# A look at volume per atom and shear modulus in crystals of space group Pmmm

For 12 crystals of space group Pmmm, we calculated the volume per atom and shear modulus. The calculations used SevenNet-l3i5 and were carried out in SevenNet 0.13.0.

```
crystal     volume per atom (Å³)  shear modulus (GPa)
ZrTi3Si4                  15.661                   17
Cu3SeC                    14.028                   27
Sr5CdO6                   16.948                   49
Al4CoNi2Rh                12.519                   50
Al8Co3Ni5                 11.957                   53
FeNi2Pt                   12.352                   61
Al7Co4Rh                  14.962                   65
FeCoNiPd                  12.288                   67
Ni7PdPtRu3                12.513                   76
MnCoNiPt                  12.677                   77
HfTi2TaO8                 11.656                   86
ZrHfTi2N4                 10.950                  136
```

There is a clear tendency here. The shear modulus is usually lower when the volume per atom is larger. MnCoNiPt and Al8Co3Ni5 break the pattern. The volume per atom of MnCoNiPt, 12.677 Å³, is larger than the 11.957 Å³ of Al8Co3Ni5. Even so, its shear modulus is higher: 77 GPa against 53 GPa. The shear modulus spans a range from 17 GPa for ZrTi3Si4 to 136 GPa for ZrHfTi2N4.